For 6 crystals of space group Pmm2 that contain germanium, the table reports the minimum direct gap and lattice parameter a as calculated with AM05 in VASP. Calculations of this kind do not show whether all of these crystals can be made. Some of them exist only on paper.

```
crystal	minimum direct gap (eV)	a (Å)
ZrGeSn2O8	0.86	3.4730
ZrHf2GeO8	1.15	3.5004
Si7Ge	0.59	3.8700
Si5Ge3	0.46	3.9131
SiGe7	0.25	4.0090
BaZr2GeO6	3.36	4.1437
```

The lattice parameter a ranges from 3.4730 Å for ZrGeSn2O8 to 4.1437 Å for BaZr2GeO6. No clear pattern connects the lattice parameters a in this table with the minimum direct gaps. The 3 crystals that contain oxygen have a mean lattice parameter a of 3.7057 Å, the others a mean of 3.9307 Å.